**Mean nearest-neighbour distance, work function and density of states near the Fermi level of films with (001) faces**

The mean nearest-neighbour distance, work function and density of states near the Fermi level in the following table were computed in GPAW 26.7.0 with PBE, for 6 films with (001) faces.

| crystal | crystal structure | film | mean nearest-neighbour distance (Å) | work function (eV) | DOS within 0.2 eV of the Fermi level (states/eV per atom) |
|---|---|---|---|---|---|
| NbW(001) | P2_1/m | 5.3 Å | 2.55 | 3.8 | 1.11 |
| V2Cr3B5(001) | – | 7 Å, V at the surface | 1.95 | 4.2 | 0.80 |
| In(001) | – | 12 Å, In at the surface | 3.26 | 3.8 | 0.54 |
| Li(001) | fcc | 17.2 Å | 3.04 | 3.1 | 0.51 |
| Sc2Nb3C5(001) | – | 11 Å, Sc at the surface | 2.18 | 3.3 | 0.36 |
| HfC(001) | rock salt | 4.7 Å | 2.22 | 3.1 | 0.13 |

Crystals with a larger work function mostly have a higher density of states near the Fermi level as well. V2Cr3B5(001) and NbW(001) go against this. The work function of V2Cr3B5(001) is larger (4.2 eV against 3.8 eV), but its density of states near the Fermi level is lower than that of NbW(001) (0.80 states/eV per atom against 1.11 states/eV per atom).